# Calculated mean nearest-neighbour distance, degree of spin polarisation near the Fermi level and maximum atomic spin moment of crystals of space group I4/mmm that contain oxygen

Below are 6 crystals of space group I4/mmm that contain oxygen with their mean nearest-neighbour distance, degree of spin polarisation near the Fermi level and maximum atomic spin moment. I computed every value in VASP at the PBEsol level.

```
crystal,mean nearest-neighbour distance (Å),degree of spin polarisation (%),max. spin moment of an atom (μB)
Pr2AuO4,2.22,97.36,1.8
Pr2CuO4,2.16,96.32,1.7
Ca2Fe2S2OF2,2.23,33.89,2.7
Ce2AuO4,2.24,89.80,0.8
Sm2SbO2,2.51,95.82,5.1
Na2CuO2,1.99,94.60,0.4
```

The mean nearest-neighbour distance ranges from 1.99 Å for Na2CuO2 up to 2.51 Å for Sm2SbO2. Most crystals with a larger mean nearest-neighbour distance also come out with a larger maximum atomic spin moment. Against this tendency, the maximum atomic spin moment of Ce2AuO4 (0.8 μB) is smaller than that of Pr2AuO4 (1.8 μB), although Ce2AuO4 has a larger mean nearest-neighbour distance (2.24 Å against 2.22 Å). With mean nearest-neighbour distance values of 2.23 Å and 2.24 Å, Ca2Fe2S2OF2 and Ce2AuO4 are almost alike in this respect. Their maximum atomic spin moment values, 2.7 μB and 0.8 μB, are not.